Lattice parameter a and Fermi velocity for crystals with the Heusler structure

For 9 crystals with the Heusler structure, CP2K calculations at the PBE level give the lattice parameter a and Fermi velocity shown below. The mean atomic mass is derived from the formula alone.

\begin{tabular}{lrrr}
\hline
crystal & a (Å) & mean Fermi velocity (×10⁵ m/s) & mean atomic mass (u) \\
\hline
Co2RuSi & 5.775 & 3.292 & 62 \\
Ni2OsSi & 5.776 & 2.060 & 84 \\
TiNi2Au & 6.025 & 3.059 & 91 \\
AlOs2W & 6.143 & 3.444 & 148 \\
Zn2CuAu & 6.180 & 13.574 & 98 \\
TiV2W & 6.197 & 3.643 & 83 \\
Ni2AgSn & 6.238 & 5.757 & 86 \\
InNi2Sn & 6.380 & 7.416 & 88 \\
LaMgHg2 & 7.476 & 7.578 & 141 \\
\hline
\end{tabular}

The lattice parameter a is largest for LaMgHg2, at 7.476 Å, and smallest for Co2RuSi, at 5.775 Å. The Fermi velocity is mostly higher where the lattice parameter a is larger. Against this tendency, the lattice parameter a of Ni2AgSn exceeds that of Zn2CuAu (6.238 Å against 6.180 Å), while its Fermi velocity is lower: 5.757 ×10⁵ m/s against 13.574 ×10⁵ m/s. The lattice parameter a of Zn2CuAu (6.180 Å) is close to that of TiV2W (6.197 Å). Their Fermi velocities, 13.574 ×10⁵ m/s and 3.643 ×10⁵ m/s, are not.